This exercise uses calculated data for 9 crystals of space group R3 that contain oxygen. The table gives bulk modulus, elastic constant C13 and elastic constant C11, obtained with MACE-MPA-0+D3(BJ) in MACE 0.3.16. Note on the mass column: it comes from the formula alone, not from the calculations.

| crystal | bulk modulus (GPa) | C13 (GPa) | C11 (GPa) | mean atomic mass (u) |
|---|---|---|---|---|
| Mg2GeSnO6 | 182 | 112.8 | 325.08 | 34 |
| Zn2SiSnO6 | 155 | 77.5 | 314.72 | 37 |
| RbLiNb2O6 | 38 | 16.3 | 149.59 | 37 |
| LaYScAlO6 | 168 | 88.0 | 326.54 | 40 |
| LuGa3O6 | 182 | 113.3 | 314.17 | 48 |
| ScIn3O6 | 163 | 110.0 | 274.29 | 49 |
| CsCdAs3O6 | 21 | 15.2 | 20.21 | 51 |
| ScAlBi2O6 | 112 | 48.2 | 234.99 | 59 |
| Lu2GaInO6 | 164 | 108.3 | 284.97 | 63 |

Compare any two crystals in the table. In most cases, the one with the higher bulk modulus also has the higher elastic constant C13. An exception to the trend: LaYScAlO6 has a higher bulk modulus than ScIn3O6 (168 GPa against 163 GPa), but a lower elastic constant C13 (88.0 GPa against 110.0 GPa).